# Formation energy and lattice parameter b of crystals of space group Pm that contain silicon

Each row is one of 9 crystals of space group Pm that contain silicon. The formation energy and lattice parameter b come from calculations with rev-vdW-DF2. The program was CP2K 2026.2.

\begin{tabular}{lrr}
\hline
crystal & formation energy (eV/atom) & b (Å) \\
\hline
Hf5Pt3Si8 & -0.63 & 3.8651 \\
Zr3HfSi2Ge2 & -0.84 & 3.8581 \\
HfNb3Si2Ge2 & -0.46 & 3.7647 \\
Ti5Pt3Si8 & -0.55 & 3.7619 \\
PdPt3Si3Ge & -0.55 & 3.6334 \\
Si2GeC & 0.74 & 3.6229 \\
Mo4SiGe7 & -0.15 & 3.4846 \\
ZrHfTaSi & -0.27 & 3.5989 \\
Ta5Pt3Si8 & -0.33 & 3.5398 \\
\hline
\end{tabular}

- The largest lattice parameter b belongs to Hf5Pt3Si8, with 3.8651 Å. The smallest lattice parameter b belongs to Mo4SiGe7, with 3.4846 Å.
- Here lattice parameter b and formation energy mostly move in opposite directions. A larger lattice parameter b usually comes with a lower formation energy.
- Si2GeC is an exception. Its lattice parameter b is larger than that of Ta5Pt3Si8 (3.6229 Å against 3.5398 Å). Yet its formation energy is higher: 0.74 eV/atom against −0.33 eV/atom.
- The mean lattice parameter b is 3.7717 Å for the 4 crystals that contain hafnium, and 3.6085 Å for the rest.